For 7 crystals of space group P-62m, the density, Young's modulus and elastic constant C44 were calculated with SevenNet-l3i5 using SevenNet, and the results are collected in the following table.

| crystal | density (g/cm³) | Young's modulus (GPa) | C44 (GPa) |
|---|---|---|---|
| La3TiO6 | 4.532 | 47.48 | 9.06 |
| Ti4P2C | 4.598 | 199.72 | 106.87 |
| Ti3Co3Si2Ge | 6.282 | 175.97 | 82.69 |
| Zr3Al3Ag2Pd | 6.717 | 76.89 | 37.02 |
| Zr3Al3PdRh2 | 6.988 | 66.33 | 30.42 |
| NiPdGe | 9.497 | 89.34 | 47.78 |
| PdPtSi | 12.369 | 79.84 | 40.72 |

Among these crystals, the highest density belongs to PdPtSi (12.369 g/cm³) and the lowest density to La3TiO6 (4.532 g/cm³). Within this set, the density and the elastic constant C44 do not follow each other in any clear way.

Close in density (4.532 g/cm³ and 4.598 g/cm³), the crystals La3TiO6 and Ti4P2C are far apart in elastic constant C44, at 9.06 GPa and 106.87 GPa. Taken on their own, the 3 crystals that contain titanium give a mean density of 5.137 g/cm³, against 8.893 g/cm³ for the rest.